Here you will find 11 crystals of space group Cmmm that contain selenium together with their density, lattice parameter a and formation energy. Every value comes from a PBE calculation run in SIESTA 5.4.2.

| crystal | density (g/cm³) | a (Å) | formation energy (eV/atom) |
|---|---|---|---|
| VSeO | 5.49 | 6.438 | -1.47 |
| SrLi2TaNbSe7 | 5.42 | 7.346 | -0.95 |
| Zn2SeO | 5.24 | 8.158 | -1.01 |
| TaInSe4 | 6.32 | 8.867 | -0.45 |
| TiNbSe4 | 5.37 | 8.878 | -0.86 |
| ZrTi3Se8 | 4.99 | 8.892 | -1.09 |
| HfSnSe4 | 6.06 | 9.031 | -0.68 |
| ZrHfSe4 | 6.05 | 9.137 | -1.23 |
| TaSbSe4 | 6.16 | 9.231 | -0.30 |
| TaBiSe4 | 6.75 | 9.371 | -0.34 |
| TaVSe5 | 3.92 | 9.601 | -0.19 |

At the upper end of the lattice parameter a range is TaVSe5, with 9.601 Å. At the lower end is VSeO, with 6.438 Å. Crystals with a higher formation energy tend to have a larger lattice parameter a as well, though not in every case.

One exception is TaInSe4. Its formation energy is higher than that of ZrHfSe4 (-0.45 eV/atom against -1.23 eV/atom), yet its lattice parameter a is smaller (8.867 Å against 9.137 Å). A further case is SrLi2TaNbSe7 compared with ZrTi3Se8. Here SrLi2TaNbSe7 has the higher formation energy, -0.95 eV/atom against -1.09 eV/atom, and still its lattice parameter a (7.346 Å) is smaller than that of ZrTi3Se8 (8.892 Å).